### Elastic constant C12 and elastic constant C44 for a set of crystals that contain sulfur

This table holds calculated elastic constant C12 and elastic constant C44 for 8 crystals that contain sulfur. The calculations used SevenNet-0 and were run in SevenNet 0.13.0. The mean atomic mass needs no calculation. It is fixed by the formula.

| crystal | C12 (GPa) | mean atomic mass (u) | C44 (GPa) |
|---|---|---|---|
| Sr2CrHgS4 (P4/mmm) | 38 | 69.5 | 5 |
| MgZn5Cd2S8 (P3m1) | 48 | 52.0 | 20 |
| CdHgTeS (R3m) | 29 | 118.2 | 8 |
| Cd5S4O (I-4m2) | 40 | 70.6 | 21 |
| SmS (rock salt) | 35 | 91.2 | 11 |
| Sc2SeSO (P6_3mc) | 84 | 43.4 | 29 |
| SnPb3S4 (P4/mmm) | 52 | 108.6 | 13 |
| Ba2CuS3 (P-6) | 37 | 72.4 | 4 |

Of all crystals listed, Sc2SeSO has the highest elastic constant C44 (29 GPa) and Ba2CuS3 the lowest (4 GPa). Where the elastic constant C12 is higher, the elastic constant C44 is mostly higher too. An exception: Sr2CrHgS4 has a higher elastic constant C12 than SmS (38 GPa against 35 GPa), yet its elastic constant C44 of 5 GPa is lower than the 11 GPa of SmS. The same happens for SnPb3S4 and Cd5S4O. Of the two, SnPb3S4 has the higher elastic constant C12 (52 GPa vs. 40 GPa). Its elastic constant C44 is still lower (13 GPa vs. 21 GPa).